The table lists the minimum direct gap, ionisation energy and electron affinity of 8 films that contain tellurium. All values were calculated with PBE in PySCF.

```
crystal          crystal structure                     film  minimum direct gap (eV)  ionisation energy (eV)  electron affinity (eV)
CdSnTeSe(11-20)                R3m                    4.3 Å                    1.962                    5.11                     3.3
Tl2CdSnTe4(100)              I-42m                    8.7 Å                    1.086                    5.37                     4.3
RbCuTe(100)                 P4/nmm                    4.7 Å                    0.473                    2.34                     1.9
MgTe(001)                        –  12 Å, Te at the surface                    0.887                    5.39                     4.8
Cd2TeSe(110)                     –   9 Å, Te at the surface                    1.311                    5.21                     3.9
HgTe(110)              zinc blende                    9.4 Å                    0.832                    4.97                     4.1
Zn2TeSe(11-20)                P3m1                    4.2 Å                    2.682                    5.82                     3.1
HfSiTe4(110)                Cmc2_1                   11.4 Å                    0.517                    4.74                     4.2
```

- There is a tendency for ionisation energy and minimum direct gap to move in the same direction. Crystals with a higher ionisation energy mostly show a larger minimum direct gap.
- Compare MgTe(001) with CdSnTeSe(11-20). The ionisation energy is 5.39 eV for MgTe(001) and 5.11 eV for CdSnTeSe(11-20). The minimum direct gap, however, is 0.887 eV for MgTe(001) and 1.962 eV for CdSnTeSe(11-20), so that of MgTe(001) is smaller.
- Of all crystals listed, Zn2TeSe(11-20) has the largest minimum direct gap (2.682 eV). RbCuTe(100) has the smallest minimum direct gap (0.473 eV).